The values of formation energy, mean nearest-neighbour distance and density in this table are calculated, not measured. They come from MACE-MPA-0+D3(BJ) runs in MACE 0.3.16 for 13 crystals of space group P-6m2. Unlike the other columns, the mean atomic mass follows directly from the formula.

<table>
<tr><th>crystal</th><th>formation energy (eV/atom)</th><th>mean nearest-neighbour distance (Å)</th><th>mean atomic mass (u)</th><th>density (g/cm³)</th></tr>
<tr><td>GaInTeSe</td><td>-0.3839</td><td>2.6461</td><td>97.8</td><td>5.478</td></tr>
<tr><td>Al2GaInSe6</td><td>-0.4255</td><td>2.5757</td><td>71.2</td><td>4.911</td></tr>
<tr><td>In4SeS3</td><td>-0.5804</td><td>2.5649</td><td>79.3</td><td>4.709</td></tr>
<tr><td>GaInSe2</td><td>-0.5369</td><td>2.5552</td><td>85.6</td><td>5.258</td></tr>
<tr><td>GaTe</td><td>-0.3315</td><td>2.5472</td><td>98.7</td><td>5.651</td></tr>
<tr><td>Mo2SeS3</td><td>-0.9117</td><td>2.4400</td><td>61.2</td><td>5.536</td></tr>
<tr><td>WMoS4</td><td>-0.9724</td><td>2.4089</td><td>68.0</td><td>6.319</td></tr>
<tr><td>Lu2ScGaO6</td><td>-3.4198</td><td>2.0348</td><td>56.1</td><td>7.482</td></tr>
<tr><td>LuSc2AlO6</td><td>-3.5128</td><td>2.0080</td><td>38.8</td><td>5.399</td></tr>
<tr><td>Sc2AlInO6</td><td>-3.0286</td><td>2.0046</td><td>32.8</td><td>4.596</td></tr>
<tr><td>Lu2AlGaO6</td><td>-3.2937</td><td>1.9590</td><td>54.3</td><td>7.802</td></tr>
<tr><td>MgIn2SiO6</td><td>-2.1483</td><td>1.9191</td><td>37.8</td><td>5.419</td></tr>
<tr><td>ZrSiO4</td><td>-3.0379</td><td>1.7103</td><td>30.6</td><td>2.128</td></tr>
</table>

Crystals with a higher formation energy mostly have a higher mean atomic mass as well. The tendency has exceptions. Sc2AlInO6 and Lu2ScGaO6 do not fit the tendency. The formation energy is -3.0286 eV/atom for Sc2AlInO6 and -3.4198 eV/atom for Lu2ScGaO6. The mean atomic mass is 32.8 u for Sc2AlInO6 and 56.1 u for Lu2ScGaO6, so the mean atomic mass of Sc2AlInO6 is lower. Whether each of these crystals can be made is not shown by the calculations. Some are known only in theory.